This table holds calculated values of the surface energy, electron affinity, band gap and ionisation energy for 10 films that contain magnesium. All calculations used LDA and were run in VASP.

```
crystal,crystal structure,film,surface energy (J/m²),electron affinity (eV),band gap (eV),ionisation energy (eV)
MgZnO2(110),P4/mmm,6.3 Å,1.02,3.5,1.26,4.7
MgSe(001),rock salt,10.9 Å,0.46,3.6,1.95,5.5
MgO(001),rock salt,4.2 Å,1.17,2.1,3.48,5.6
MgSiO3(10-11),R-3,7.8 Å,2.08,2.5,3.29,5.8
MgHgSe2(11-20),P3m1,6.4 Å,0.41,4.3,1.64,5.9
MgZn2O3(11-20),P3m1,6.4 Å,1.35,4.1,1.84,6.0
Mg2ZnCdO4(11-20),P3m1,6.6 Å,1.24,4.2,1.77,6.0
MgTe(10-10),wurtzite,11.9 Å,0.39,3.6,2.43,6.0
MgSnO3(0001),R-3,18.6 Å,1.17,3.3,3.01,6.3
MgF2(001),rutile,6.0 Å,1.20,2.3,6.24,8.5
```

In most cases, the crystal with the larger electron affinity has the smaller band gap. Compare MgZn2O3(11-20) and MgZnO2(110): MgZn2O3(11-20) has a larger electron affinity, 4.1 eV against 3.5 eV, and still its band gap of 1.84 eV is larger than the 1.26 eV of MgZnO2(110). The mean band gap is 1.62 eV among the 3 crystals that contain zinc and 3.15 eV among all others.